I used VASP with RPBE to calculate the ionisation energy, minimum direct gap and electron affinity for 9 films with (11-20) faces. The table gives the values I obtained. All structures were taken from an earlier relaxation with PBE.

| crystal | crystal structure | film | ionisation energy (eV) | minimum direct gap (eV) | electron affinity (eV) |
|---|---|---|---|---|---|
| GeSn2C(11-20) | R3m | 6.0 Å | 4.3 | 0.4 | 4.1 |
| Ge3Sn(11-20) | R3m | 6.4 Å, H-capped | 4.6 | 1.2 | 3.6 |
| SiGe2C(11-20) | P3m1 | 7.2 Å | 4.6 | 0.6 | 4.4 |
| GeTe(11-20) | R3m | 12.7 Å | 4.7 | 0.8 | 4.0 |
| GaAs(11-20) | wurtzite | 10.1 Å | 5.0 | 1.2 | 3.9 |
| AlGa2N3(11-20) | P3m1 | 8.0 Å | 5.4 | 1.7 | 3.8 |
| SrCaBr4(11-20) | R-3m | 10.4 Å | 5.9 | 3.9 | 2.0 |
| YAlO3(11-20) | R-3c | 10.6 Å | 6.3 | 4.1 | 2.2 |
| PbAs2O6(11-20) | P-31m | 7.5 Å | 7.2 | 2.9 | 4.2 |

When I compared the ionisation energy with the minimum direct gap, a higher ionisation energy was most of the time linked to a larger minimum direct gap. An example that breaks the pattern is GeTe(11-20) compared with Ge3Sn(11-20). Its ionisation energy (4.7 eV) is higher than that of Ge3Sn(11-20) (4.6 eV), and still its minimum direct gap (0.8 eV) is smaller than the 1.2 eV of Ge3Sn(11-20). I found the highest ionisation energy for PbAs2O6(11-20), at 7.2 eV, while the lowest belongs to GeSn2C(11-20), at 4.3 eV. The mean ionisation energy is 4.5 eV among the 4 crystals that contain germanium and 6.0 eV among those that do not.